Calculated mean nearest-neighbour distance and density of crystals of space group Cmmm

For 12 crystals of space group Cmmm I ran r2SCAN calculations in GPAW. The table shows the resulting mean nearest-neighbour distance and density. I didn't compute the mean atomic mass. It is simply worked out from the formula.

```
crystal      mean atomic mass (u)  mean nearest-neighbour distance (Å)  density (g/cm³)
Ag2PbPBr                   106.76                                2.592            7.006
HfTiSe4                     90.37                                2.560            6.147
CuRh                        83.23                                2.563           10.485
Mg3ZnTe4                    81.09                                2.821            5.173
HfWO4                       71.05                                2.026            9.870
Mg3ZnTe2Se2                 68.93                                2.755            4.948
Al4CuPt                     61.09                                2.529            6.025
TaAlO4                      45.32                                1.944            7.263
NbAl3                       43.46                                2.730            4.433
NbV3C4                      36.72                                2.100            6.368
ZrTi3N4                     36.36                                2.138            5.895
TiAl3                       32.20                                2.735            3.349
```

The mean nearest-neighbour distance ranges from 1.944 Å for TaAlO4 up to 2.821 Å for Mg3ZnTe4. I see a tendency for a larger mean nearest-neighbour distance to come with a lower density, with a few entries that don't follow it. It doesn't hold for every pair. For Ag2PbPBr I get a mean nearest-neighbour distance of 2.592 Å and a density of 7.006 g/cm³, for ZrTi3N4 a mean nearest-neighbour distance of 2.138 Å and a density of 5.895 g/cm³, so Ag2PbPBr has the larger mean nearest-neighbour distance but its density is higher. CuRh and Al4CuPt are a good example that a similar mean nearest-neighbour distance doesn't mean a similar density. The mean nearest-neighbour distance values are 2.563 Å and 2.529 Å, the density values 10.485 g/cm³ and 6.025 g/cm³.